# Calculated defect formation energy, maximum shift of a host atom and outward shift of the neighbours for a set of point defects in crystals that contain gallium

I calculated the defect formation energy, maximum shift of a host atom and outward shift of the neighbours of 11 point defects in crystals that contain gallium with PET-OMat-S in UPET 0.3.1. The results are in the table.

```
crystal      crystal structure                                             defect  defect formation energy (eV)  max. shift of a host atom (Å)  mean outward shift of neighbours (Å)
ScAl2GaO6                   R3                Al-on-Ga antisite, cell of 40 atoms                          -3.0                           0.08                                 -0.06
GaInN2                    P3m1  Ga-on-In antisite (site 3 of 3), cell of 36 atoms                          -1.3                           0.19                                 -0.16
AlGaInP3                  P3m1  Al-on-Ga antisite (site 1 of 2), cell of 36 atoms                          -0.4                           0.01                                 -0.01
GaP                       R-3m                 Ga-on-P antisite, cell of 28 atoms                           1.0                           0.09                                  0.09
GaMo2C                P6_3/mmc                       Mo vacancy, cell of 31 atoms                           1.2                           0.09                                 -0.09
Al2Ga4P3N3                P3m1          P vacancy (site 2 of 3), cell of 35 atoms                           1.5                           0.36                                 -0.28
GaIn3Sb4                 I-42m                       Ga vacancy, cell of 39 atoms                           1.9                           0.40                                 -0.40
Al2GaB3N6                 P31m                Ga-on-Al antisite, cell of 36 atoms                           2.1                           0.06                                  0.04
AlGa2P3                   P3m1   Ga-on-P antisite (site 1 of 6), cell of 36 atoms                           2.5                           0.13                                  0.09
Ga3In3SbAs5               P3m1         Ga vacancy (site 1 of 3), cell of 35 atoms                           2.8                           0.37                                 -0.11
Al5GaAs6                  Pmm2         Al vacancy (site 2 of 3), cell of 23 atoms                           3.8                           0.26                                 -0.11
```

The Ga vacancy in GaIn3Sb4 has the largest maximum shift of a host atom in the table (0.40 Å). The smallest maximum shift of a host atom belongs to the Al-on-Ga antisite in AlGaInP3 (0.01 Å). Crystals with a larger maximum shift of a host atom mostly have a smaller outward shift of the neighbours, though not without exceptions. Compare the Ga-on-P antisite in AlGa2P3 with the Al-on-Ga antisite in ScAl2GaO6: maximum shift of a host atom 0.13 Å against 0.08 Å, outward shift of the neighbours 0.09 Å against -0.06 Å. The maximum shift of a host atom of the Ga-on-P antisite in AlGa2P3 is larger, and still its outward shift of the neighbours is larger. A further exception is the Ga-on-P antisite in GaP compared with the Al-on-Ga antisite in AlGaInP3. The Ga-on-P antisite in GaP has the larger maximum shift of a host atom (0.09 Å versus 0.01 Å), while its outward shift of the neighbours of 0.09 Å is larger than that of the Al-on-Ga antisite in AlGaInP3, which is -0.01 Å.

Defect energies are for neutral defects, with atoms exchanged with the pure elements.